Crystals that contain antimony: calculated band gaps

This table holds calculated values, not measured ones: the band gaps of 11 crystals that contain antimony, obtained with RPBE+D3 in GPAW 26.7.0. The crystal structures used here had already been relaxed with PBE+D3(BJ). The column for mean atomic mass needs no calculation. It follows from the formula of each crystal.

| crystal | structure | band gap (eV) | mean atomic mass (u) |
|---|---|---|---|
| SbAsI3Cl3 | P3 | 2.5 | 85.47 |
| BiSbS3 | Pnma | 1.1 | 85.38 |
| CuSbS2 | Pnma | 0.6 | 62.36 |
| CuSbSe2 | Pnma | 0.4 | 85.81 |
| Bi3Sb4AsTe6Se6 | Pm | 0.3 | 121.42 |
| CuSbTe2 | Pnma | 0.2 | 110.13 |
| BiSbTe3 | R3m | 0.2 | 142.71 |
| Bi4Sb4Te5Se7 | P2/m | 0.0 | 125.69 |
| BiSbSe3 | R-3m | 0.0 | 113.53 |
| Sb2Te2Se | R-3m | 0.0 | 115.54 |
| AuSbS2 | P4mm | 0.0 | 95.71 |

A larger band gap usually goes with a lower mean atomic mass here. Compare Bi3Sb4AsTe6Se6 with AuSbS2. Although Bi3Sb4AsTe6Se6 has the larger band gap, 0.3 eV against 0.0 eV, its mean atomic mass of 121.42 u is higher than that of AuSbS2, 95.71 u. Comparing BiSbTe3 with BiSbSe3 gives another exception. With 0.2 eV against 0.0 eV, the band gap of BiSbTe3 is larger, whereas its mean atomic mass is higher: 142.71 u against 113.53 u. The series CuSbS2 0.6 eV, CuSbSe2 0.4 eV, CuSbTe2 0.2 eV differs in a single element, taken from successive rows of one group, and the band gap shrinks from each member to the next.